Calculated values of band gap and net spin moment per atom for crystals that contain manganese

Calculations with LDA+U in VASP supply the band gap and net spin moment per atom of 7 crystals that contain manganese, and the table collects the results. The structures used here were not relaxed with the same method but had been relaxed beforehand with PBEsol. The mean atomic mass given in the table is not a result of the calculations but follows directly from the chemical formula.

<table>
<tr><th>crystal</th><th>mean atomic mass (u)</th><th>band gap (eV)</th><th>net moment per atom (μB)</th></tr>
<tr><td>Mn4ZnCdO8 (F222)</td><td>37.54</td><td>1.5</td><td>0.00</td></tr>
<tr><td>SrMnTeO6 (P312)</td><td>40.68</td><td>2.2</td><td>0.33</td></tr>
<tr><td>Nb2MnO6 (P4_2/mnm)</td><td>37.42</td><td>1.0</td><td>0.56</td></tr>
<tr><td>Ca3MnO4 (C2/m)</td><td>29.90</td><td>2.4</td><td>0.62</td></tr>
<tr><td>BaSrMn2O6 (Fm-3m)</td><td>43.08</td><td>0.0</td><td>0.63</td></tr>
<tr><td>MnBi2Se4 (C2/m)</td><td>112.68</td><td>0.5</td><td>0.71</td></tr>
<tr><td>DyMn2Si2 (I4/mmm)</td><td>65.71</td><td>0.0</td><td>1.53</td></tr>
</table>

The net spin moment per atom ranges from 0.00 μB for Mn4ZnCdO8 up to 1.53 μB for DyMn2Si2, so these two crystals mark the smallest and the largest net spin moment per atom in the table. The table suggests that the band gap runs against the net spin moment per atom, so that a larger net spin moment per atom generally goes along with a smaller band gap. Compare Ca3MnO4 with Mn4ZnCdO8: Ca3MnO4 has the larger net spin moment per atom, 0.62 μB against 0.00 μB, while its band gap of 2.4 eV is larger than the 1.5 eV of Mn4ZnCdO8. Although Ca3MnO4 and BaSrMn2O6 hardly differ in net spin moment per atom (0.62 μB and 0.63 μB), they are clearly apart in band gap, the values being 2.4 eV for Ca3MnO4 and 0.0 eV for BaSrMn2O6.